Computed formation energy and elastic constant C12 of crystals that contain aluminium

Recorded below are the formation energy and elastic constant C12 of 7 crystals that contain aluminium. Every value was calculated with PET-OMat-S using UPET.

```
crystal              formation energy (eV/atom)  C12 (GPa)
Ti2Al9W (P4/mmm)                         -0.228      93.50
NbAl (P4/mmm)                            -0.292      42.61
Al3CuPt (I4mm)                           -0.417      88.33
Al3Mo (I4/mmm)                           -0.272     177.77
AlRhRuW (P4mm)                           -0.476     126.02
Al4Ni2CuAg (P4/mmm)                      -0.347      57.11
Hf3Ti3Al2C4 (P-3m1)                      -0.796      82.60
```

Al3Mo shows the highest elastic constant C12 in the table (177.77 GPa), NbAl the lowest (42.61 GPa). Whether the elastic constant C12 is high or low tells little about the formation energy of these crystals.